Each row is one of 14 crystals that contain iron, with its calculated mean nearest-neighbour distance and elastic constant C11. The method was SevenNet-l3i5, and the program was SevenNet 0.13.0.

```json
[
  {"crystal": "CdFePtPb", "structure": "P4mm", "mean nearest-neighbour distance (Å)": 2.8174, "C11 (GPa)": 104.37},
  {"crystal": "Fe3Sb", "structure": "Cu3Au type", "mean nearest-neighbour distance (Å)": 2.6815, "C11 (GPa)": 186.76},
  {"crystal": "TlFeCo2", "structure": "Heusler", "mean nearest-neighbour distance (Å)": 2.6188, "C11 (GPa)": 125.47},
  {"crystal": "Fe3Pt2", "structure": "P4/mmm", "mean nearest-neighbour distance (Å)": 2.6065, "C11 (GPa)": 185.79},
  {"crystal": "Fe2NiSn", "structure": "F-43m", "mean nearest-neighbour distance (Å)": 2.5995, "C11 (GPa)": 149.85},
  {"crystal": "Fe5Mo3", "structure": "Im-3m", "mean nearest-neighbour distance (Å)": 2.5370, "C11 (GPa)": 285.70},
  {"crystal": "Fe6CoPt", "structure": "P4/mmm", "mean nearest-neighbour distance (Å)": 2.4875, "C11 (GPa)": 338.48},
  {"crystal": "LaFe3Si2", "structure": "P6/mmm", "mean nearest-neighbour distance (Å)": 2.4842, "C11 (GPa)": 204.63},
  {"crystal": "FeCo6Pt", "structure": "P4/mmm", "mean nearest-neighbour distance (Å)": 2.4715, "C11 (GPa)": 270.26},
  {"crystal": "FeCo", "structure": "CsCl type", "mean nearest-neighbour distance (Å)": 2.4616, "C11 (GPa)": 75.96},
  {"crystal": "Fe2SbP", "structure": "P-6m2", "mean nearest-neighbour distance (Å)": 2.4179, "C11 (GPa)": 168.20},
  {"crystal": "Fe8Co7Pt", "structure": "P4/mmm", "mean nearest-neighbour distance (Å)": 2.4061, "C11 (GPa)": 100.06},
  {"crystal": "GaInFeO4", "structure": "R3m", "mean nearest-neighbour distance (Å)": 2.0227, "C11 (GPa)": 179.25},
  {"crystal": "AlFe3O6", "structure": "R3", "mean nearest-neighbour distance (Å)": 1.9476, "C11 (GPa)": 247.97}
]
```

In this table the elastic constant C11 neither rises nor falls with the mean nearest-neighbour distance in any clear way. At the top for elastic constant C11 stands Fe6CoPt, with 338.48 GPa. At the bottom stands FeCo, with 75.96 GPa. The mean nearest-neighbour distance of Fe6CoPt is 2.4875 Å, that of LaFe3Si2 is 2.4842 Å, nearly the same. The elastic constant C11 is 338.48 GPa for Fe6CoPt but 204.63 GPa for LaFe3Si2.